The volumes per atom of crystals that contain aluminium

For 7 crystals that contain aluminium, the volumes per atom were calculated with SCAN using VASP 6.6.1, and the results are collected in the following table. Unlike the other columns, the mean atomic mass does not come from the calculations. It is fixed by the formula of each crystal.

```
crystal      structure  mean atomic mass (u)  volume per atom (Å³)
AlGaIn2Sb4       P-4m2                   102                31.806
HfTaAl4          F-43m                    78                16.098
AlAg         CsCl type                    67                15.905
AlCu3       Cu3Au type                    54                11.847
ZrAl3       Cu3Au type                    43                16.945
AlGaInN3            Cm                    42                12.310
NbAlO4           P-4m2                    31                 9.770
```

- The two ends of the range in volume per atom are marked by AlGaIn2Sb4, with 31.806 Å³, and by NbAlO4, with 9.770 Å³.
- The volume per atom and the mean atomic mass broadly rise together. Where the volume per atom is larger, the mean atomic mass is usually higher too.
- The trend does not hold for every pair. For ZrAl3 the volume per atom is 16.945 Å³, larger than the 15.905 Å³ of AlAg, but the mean atomic mass of ZrAl3 is 43 u, which is lower than the 67 u found for AlAg.